# Overview of crystals of two elements with calculated elastic constant C11 and Young's modulus

The table lists the elastic constant C11 and Young's modulus of 10 crystals of two elements, calculated with PET-MAD-S 1.6+D3(BJ) in UPET. Unlike the other columns, the mean atomic mass requires no calculation beyond the formula.

\begin{tabular}{lrrrr}
\hline
crystal & structure & C11 (GPa) & mean atomic mass (u) & Young's modulus (GPa) \\
\hline
GaSb & zinc blende & 77.0 & 95.7 & 73 \\
GaP & wurtzite & 157.1 & 50.3 & 127 \\
AlP & R-3m & 140.1 & 29.0 & 102 \\
ZnS & R3m & 126.2 & 48.7 & 88 \\
GaAs & wurtzite & 126.1 & 72.3 & 102 \\
HgTe & zinc blende & 45.3 & 164.1 & 24 \\
MgBr2 & R-3m & 64.1 & 61.4 & 31 \\
CaF2 & fluorite & 148.4 & 26.0 & 83 \\
GaSb & wurtzite & 97.4 & 95.7 & 78 \\
RbN3 & P4/mmm & 31.4 & 31.9 & 18 \\
\hline
\end{tabular}

In general, the Young's modulus rises with the elastic constant C11, although not in every case. The tendency does not hold between CaF2 and GaAs: the elastic constant C11 is 148.4 GPa for CaF2 and 126.1 GPa for GaAs, but the Young's modulus is 83 GPa for CaF2 and 102 GPa for GaAs, so CaF2 has the lower Young's modulus.